# Computed effective hole mass, effective electron mass and band gap of crystals that contain gallium

The table below lists the effective hole mass, effective electron mass and band gap of 6 crystals that contain gallium, all calculated with rev-vdW-DF2 in VASP 6.6.1. The geometry of each crystal comes from an earlier relaxation with r2SCAN. Whether all of these crystals can be made is not something such calculations reveal. Some of them exist only on paper.

```
crystal       structure  hole mass (mₑ)  electron mass (mₑ)  band gap (eV)
AlGa3InP5           R3m            0.28               0.115          1.010
Y6Sc4GaInN12       C2/m            0.42               0.258          0.468
Ga2InBN4           P3m1            0.46               0.183          0.961
AlGa3InN5           R3m            0.50               0.147          0.795
Cs2AlGaS4            C2            2.07               0.346          3.093
CsGaS2             C2/c            2.15               0.309          3.044
```

The largest effective electron mass in the table belongs to Cs2AlGaS4, at 0.346 mₑ, and the smallest to AlGa3InP5, at 0.115 mₑ. On the whole, crystals with a larger effective hole mass also have a larger effective electron mass, though the pattern is not without exceptions. One exception is AlGa3InN5 compared with Y6Sc4GaInN12. Although the effective hole mass of AlGa3InN5 is larger, at 0.50 mₑ against 0.42 mₑ, its effective electron mass of 0.147 mₑ is smaller than the 0.258 mₑ of Y6Sc4GaInN12.